In this exercise we work with 13 crystals of four elements, whose mean nearest-neighbour distance and formation energy were computed at the WC level in SIESTA. Only the mean atomic mass was obtained without calculation, simply from the formula.

```
crystal     structure  mean nearest-neighbour distance (Å)  mean atomic mass (u)  formation energy (eV/atom)
BaCaNb2O6      P4/mmm                                 2.17                  45.9                     -3.0973
CaCuSeO          Cmcm                                 2.21                  49.6                     -1.4383
Rb2AuSbI6      P4/mmm                                 3.11                 125.1                     -1.0505
Ta2W2CN3         Fmm2                                 2.20                  98.0                     -0.9810
TiPtSn2Se8       C2/m                                 2.58                  92.7                     -0.5272
TiNi2PtSi4         Pm                                 2.36                  59.1                     -0.5247
TiAlNiCu         P4mm                                 2.52                  49.3                     -0.3768
Al5Sb2As2P         Cm                                 2.48                  55.9                     -0.3426
SrBiAsS6         P312                                 2.51                  62.7                     -0.3267
In2NiAuPd2       P3m1                                 2.69                 116.4                     -0.3187
AlGa7As5N3         Cm                                 2.14                  58.2                     -0.2584
Al8Cd2NiPt       P2/m                                 2.48                  57.9                     -0.2334
HfWSiGe          Pmmm                                 2.65                 115.8                     -0.1197
```

Of all entries, HfWSiGe shows the highest formation energy (-0.1197 eV/atom), while BaCaNb2O6 shows the lowest (-3.0973 eV/atom). No clear connection between mean nearest-neighbour distance and formation energy can be read from these values. For BaCaNb2O6 the mean nearest-neighbour distance is 2.17 Å, for Ta2W2CN3 it is 2.20 Å, nearly equal. Their formation energy, however, is -3.0973 eV/atom and -0.9810 eV/atom respectively.